The lattice parameter a, shear modulus and Debye temperature of crystals of space group Aem2

The table lists the calculated lattice parameter a, shear modulus and Debye temperature of 14 crystals of space group Aem2, obtained at the PET-OMat-S level with UPET 0.3.1.

\begin{tabular}{lrrr}
\hline
crystal & a (Å) & shear modulus (GPa) & elastic Debye temperature (K) \\
\hline
CdAg2SnTe2Se2 & 9.00 & 11 & 147.5 \\
Ag2HgGeTe3Se & 8.95 & 13 & 152.5 \\
MgZnCd2Te4 & 9.17 & 15 & 174.9 \\
ZrZnCu2Se4 & 7.99 & 12 & 178.3 \\
CuAgHgGeSe4 & 8.33 & 16 & 182.3 \\
TiZnCu2Se2S2 & 7.71 & 17 & 231.9 \\
MgGePb2N4 & 7.24 & 24 & 241.1 \\
BeCu2SnSe4 & 8.00 & 22 & 242.2 \\
ZnIn2S4 & 7.88 & 19 & 244.0 \\
Zn2GeSnAs4 & 8.27 & 30 & 271.0 \\
CdCu2SiS4 & 7.62 & 23 & 290.0 \\
Hf3TaSiGe & 9.09 & 98 & 352.3 \\
VMoSi2Ge2 & 9.17 & 125 & 581.5 \\
ScAl2InN4 & 6.72 & 74 & 584.7 \\
\hline
\end{tabular}

The shear modulus and the Debye temperature tended to go up together in this table. One exception was MgGePb2N4 compared with ZnIn2S4. Its shear modulus was higher, at 24 GPa versus 19 GPa, but its Debye temperature, at 241.1 K, was lower than the 244.0 K of ZnIn2S4. Among the 3 crystals that contain silicon, the shear modulus averaged 82 GPa, against 23 GPa among the rest.